For 7 crystals of space group R3m that contain iodine, band gap, density and volume per atom were calculated with PBEsol using CP2K. The results are listed below. Mean atomic mass comes directly from the chemical formula, not from the calculations. PBEsol usually gives band gaps that are smaller than those measured.

```
crystal    band gap (eV)  mean atomic mass (u)  density (g/cm³)  volume per atom (Å³)
CdHgAsI             0.00                128.71              6.4                33.515
Au2IBr              0.00                150.19              8.1                30.632
Cu2IBr              0.33                 83.47              5.7                24.338
CsIO3               2.02                 61.56              5.1                19.878
Zr2Fe2AsI           0.61                 82.66              7.9                17.406
KIO3                1.20                 42.80              4.1                17.237
NaIO3               0.96                 39.58              3.9                16.999
```

At the top of the volume per atom range is CdHgAsI with 33.515 Å³. At the bottom is NaIO3 with 16.999 Å³. Mean atomic mass and volume per atom tend to rise together: where mean atomic mass is higher, volume per atom is usually larger. Au2IBr and CdHgAsI do not fit this pattern. Mean atomic mass is higher for Au2IBr (150.19 u against 128.71 u), while its volume per atom is smaller (30.632 Å³ against 33.515 Å³).